## Data set of point defects in crystals that contain oxygen with substitution energy and maximum atomic spin moment

Each row holds one of 12 point defects in crystals that contain oxygen, together with its substitution energy and maximum atomic spin moment. The values come from LDA calculations run in GPAW 26.7.0.

```
crystal    crystal structure                      defect  substitution energy (eV)  max. spin moment of an atom (μB)
AlIn3O6                   R3  Cd-doped, cell of 40 atoms                     3.032                              0.07
Ag2SiTeO6                 R3  Bi-doped, cell of 40 atoms                     5.913                              0.12
CsAlO2                 Fd-3m  Ge-doped, cell of 32 atoms                     5.972                              0.14
Hf2SiSnO8              I-4m2  Bi-doped, cell of 48 atoms                     3.361                              0.15
ZrO2                P4_2/nmc  Bi-doped, cell of 24 atoms                     8.482                              0.18
Mg2NbAlO6                 R3  Si-doped, cell of 40 atoms                     2.326                              0.21
Mg7ZnO8                 Cmmm   N-doped, cell of 32 atoms                     6.209                              0.22
ZrSiGe2O8               C2/m  Bi-doped, cell of 48 atoms                     8.555                              0.22
ZrHfTi2O8               Cmm2  Cl-doped, cell of 24 atoms                     3.707                              0.23
MgZnO2                 P-4m2  Ag-doped, cell of 32 atoms                     6.566                              0.32
ZnCdSn2O6                 R3  Cu-doped, cell of 40 atoms                     2.223                              0.61
Mg2SiGeO6                 R3  Cu-doped, cell of 40 atoms                     5.543                              0.62
```

At the top end of the maximum atomic spin moment range stands Cu-doped Mg2SiGeO6 with 0.62 μB. The bottom end is Cd-doped AlIn3O6 with 0.07 μB. No clear connection between maximum atomic spin moment and substitution energy can be seen in these data. The 3 crystals that contain zinc have a mean maximum atomic spin moment of 0.38 μB. For the others, the mean is 0.22 μB. For Cu-doped ZnCdSn2O6 the maximum atomic spin moment is 0.61 μB, for Cu-doped Mg2SiGeO6 it is 0.62 μB, almost the same. The substitution energy differs clearly, with 2.223 eV for Cu-doped ZnCdSn2O6 and 5.543 eV for Cu-doped Mg2SiGeO6. The defects are neutral, and their energies are for atoms exchanged with the pure elements.